### Elastic constant C44 and Young's modulus for a set of crystals with the antifluorite structure

For 9 crystals with the antifluorite structure, the elastic constant C44 and Young's modulus were calculated with SevenNet-l3i5 in SevenNet and collected in the table below.

```
crystal,C44 (GPa),Young's modulus (GPa)
Ga2Au,3.5,11.88
Ba2Si,5.2,23.01
Ti2Ni,6.0,35.09
Sr2Si,11.4,37.60
Cu2S,23.4,38.32
Ca2Si,15.4,47.99
Al2Au,25.2,58.87
Mg2Si,24.9,65.42
Co2Si,69.9,188.68
```

In most pairs of crystals, the one with the higher elastic constant C44 also had the higher Young's modulus. An example that did not follow was Cu2S against Ca2Si. The elastic constant C44 was 23.4 GPa for Cu2S and 15.4 GPa for Ca2Si, yet the Young's modulus of Cu2S (38.32 GPa) was lower than that of Ca2Si (47.99 GPa). The elastic constant C44 ranged from 3.5 GPa for Ga2Au to 69.9 GPa for Co2Si.